# The band gap, electron affinity and ionisation energy of films that contain oxygen

Using SIESTA 5.4.2, the band gap, electron affinity and ionisation energy of 6 films that contain oxygen were calculated with PBE+D3. The results are set out in the table below. Before these calculations, the structures were relaxed with PBE.

```
crystal         crystal structure    film  band gap (eV)  electron affinity (eV)  ionisation energy (eV)
NaLaSeO(11-20)                R3m  12.0 Å            1.9                     1.8                    3.77
CsClO4(001)                 F-43m  12.1 Å            5.4                     1.3                    6.75
Ga2O3(100)                   C2/m  12.1 Å            1.9                     5.0                    6.97
In2Si2O7(110)                C2/m  15.7 Å            2.0                     5.1                    7.10
Mg2As2O7(110)                C2/m  15.5 Å            3.1                     4.1                    7.25
SnO2(0001)                 P3_221   6.4 Å            1.5                     6.5                    7.97
```

On the whole, the electron affinity is larger where the ionisation energy is higher, though the tendency is not without exceptions. Compare CsClO4(001) with NaLaSeO(11-20). The ionisation energy of CsClO4(001) is 6.75 eV, that of NaLaSeO(11-20) 3.77 eV, and yet the electron affinity of CsClO4(001) (1.3 eV) is smaller than that of NaLaSeO(11-20) (1.8 eV). No crystal in the table exceeds SnO2(0001) in electron affinity, which reaches 6.5 eV there, and none falls below CsClO4(001), at 1.3 eV.